Calculated gap between filled and empty levels and outward shift of the neighbours of point defects in crystals that contain molybdenum

The gap between filled and empty levels and outward shift of the neighbours of 11 point defects in crystals that contain molybdenum were calculated with PBE in the unnamed code and are tabulated below.

| crystal | crystal structure | defect | gap between filled and empty levels (eV) | mean outward shift of neighbours (Å) |
|---|---|---|---|---|
| WMoS4 | – | Mo-on-W antisite, sheet, cell of 36 atoms | 1.678 | 0.000 |
| MoSi2 | P6_222 | Si vacancy, cell of 26 atoms | 0.000 | −0.046 |
| MoPBr | – | P vacancy, sheet, cell of 35 atoms | 0.000 | 0.079 |
| WMoTe4 | – | Mo-on-W antisite, sheet, cell of 36 atoms | 1.014 | −0.003 |
| W2MoSeS5 | – | S-on-W antisite (next to 5 S and 1 Se), sheet, cell of 27 atoms | 0.351 | 0.054 |
| WMoSi4 | P2 | W vacancy (site 1 of 3), cell of 35 atoms | 0.000 | −0.081 |
| WMoO6 | P4mm | Mo-on-W antisite, cell of 32 atoms | 0.113 | −0.006 |
| CsInWMoO8 | P3m1 | O vacancy (site 4 of 4), cell of 35 atoms | 2.472 | −0.491 |
| NbReMoS6 | – | S vacancy (next to 1 Mo and 2 Re), sheet, cell of 26 atoms | 0.372 | −0.012 |
| Ba2Sr2RuMoO8 | Amm2 | O vacancy (site 2 of 5), cell of 27 atoms | 0.309 | −0.261 |
| Ba2CaMoO6 | I4/m | Mo vacancy, cell of 39 atoms | 0.022 | 0.059 |

No consistent connection between outward shift of the neighbours and gap between filled and empty levels appears in the table. The outward shift of the neighbours averages −0.175 Å among the 4 crystals that contain oxygen and −0.001 Å among the rest. The O vacancy in CsInWMoO8 has the smallest outward shift of the neighbours (−0.491 Å), and the P vacancy in MoPBr the largest (0.079 Å).